Calculated outward shift of the neighbours, maximum shift of a host atom and gap between filled and empty levels for point defects in crystals that contain germanium

For 6 point defects in crystals that contain germanium, the table reports the outward shift of the neighbours, maximum shift of a host atom and gap between filled and empty levels. These are calculated values: GPAW 26.7.0 was used with PBEsol throughout.

| crystal | crystal structure | defect | mean outward shift of neighbours (Å) | max. shift of a host atom (Å) | gap between filled and empty levels (eV) |
|---|---|---|---|---|---|
| SiGe | P3m1 | Ge-on-Si antisite (site 1 of 4), cell of 32 atoms | 0.0 | 0.04 | 0.3 |
| GeSb2Te3Se | – | Se vacancy, sheet, cell of 27 atoms | -0.1 | 0.19 | 0.1 |
| SiGe5N8 | I-4 | Si-on-Ge antisite (site 2 of 2), cell of 28 atoms | -0.1 | 0.10 | 2.1 |
| InCuGeSe4 | I-4 | Cu-on-In antisite, cell of 35 atoms | -0.2 | 0.25 | 0.0 |
| Si5Ge | C2/m | Si vacancy (site 3 of 3), cell of 35 atoms | -0.3 | 0.45 | 0.0 |
| SiGe2Sn | P3m1 | Si vacancy (next to 3 Ge and 1 Sn), cell of 31 atoms | -0.5 | 1.97 | 0.0 |

Crystals with a larger gap between filled and empty levels mostly have a smaller maximum shift of a host atom, though not in every case. Not every pair follows the trend. The Si-on-Ge antisite in SiGe5N8, whose gap between filled and empty levels is larger than that of the Ge-on-Si antisite in SiGe (2.1 eV versus 0.3 eV), has a maximum shift of a host atom of 0.10 Å, which is larger than the 0.04 Å found for the Ge-on-Si antisite in SiGe.